Density of states near the Fermi level, bulk modulus and shear modulus of crystals of the Cu3Au type

For 12 crystals of the Cu3Au type we calculated the density of states near the Fermi level, bulk modulus and shear modulus with rev-vdW-DF2, using VASP 6.6.1, and collected the results in the table below.

```
crystal  DOS within 0.2 eV of the Fermi level (states/eV per atom)  bulk modulus (GPa)  shear modulus (GPa)
LiGa3                                                         0.38                46.8                   18
MgGa3                                                         0.36                49.0                   12
YGa3                                                          0.40                69.6                   39
LuGa3                                                         0.38                71.1                   39
TiZn3                                                         0.81               104.1                   45
Zn3Mo                                                         0.25               143.2                   78
Cu3Pt                                                         0.42               177.8                   57
NiPd3                                                         1.81               185.9                   61
Pd3Pt                                                         1.88               207.2                   51
MnPt3                                                         0.80               232.9                   96
NiPt3                                                         1.64               249.2                   87
PtRu3                                                         1.03               316.4                  196
```

Of the crystals listed, Pd3Pt has the highest density of states near the Fermi level (1.88 states/eV per atom) and Zn3Mo the lowest (0.25 states/eV per atom). Across the table, a higher density of states near the Fermi level tends to go with a higher bulk modulus. Compare YGa3 with Zn3Mo. Although YGa3 has the higher density of states near the Fermi level (0.40 states/eV per atom, against 0.25 states/eV per atom), its bulk modulus of 69.6 GPa is lower than the 143.2 GPa of Zn3Mo. The density of states near the Fermi level is almost the same for TiZn3 (0.81 states/eV per atom) and MnPt3 (0.80 states/eV per atom), yet the bulk modulus differs clearly, 104.1 GPa against 232.9 GPa.